# Calculated band gaps for crystals that contain indium

For 9 crystals that contain indium, the band gaps were computed at the MGGAC level with VASP. The values are given in the table. The crystal structures had been relaxed with PBEsol before these calculations. The mean atomic mass in the table was obtained directly from the formula and not from the calculations. Calculations of this kind did not establish whether all of these crystals can be made, and some exist only on paper.

<table>
<tr><th>crystal</th><th>band gap (eV)</th><th>mean atomic mass (u)</th></tr>
<tr><td>InTlAu2S4 (P222_1)</td><td>0.2</td><td>105.2</td></tr>
<tr><td>CuInS2 (I-42d)</td><td>0.7</td><td>60.6</td></tr>
<tr><td>ScInAu2S4 (P222_1)</td><td>1.5</td><td>85.2</td></tr>
<tr><td>AlInS2 (C2/c)</td><td>0.5</td><td>51.5</td></tr>
<tr><td>AlInSe2 (C2/c)</td><td>0.2</td><td>74.9</td></tr>
<tr><td>InBN2 (P3m1)</td><td>1.2</td><td>38.4</td></tr>
<tr><td>Sc2InCo (P4/mmm)</td><td>0.0</td><td>65.9</td></tr>
<tr><td>AlInAu2S4 (P222_1)</td><td>1.3</td><td>83.0</td></tr>
<tr><td>GaInAu2S4 (P222_1)</td><td>0.5</td><td>88.3</td></tr>
</table>

The band gap ranged from 0.0 eV for Sc2InCo to 1.5 eV for ScInAu2S4. Within this set of crystals, the mean atomic mass showed no clear dependence on the band gap.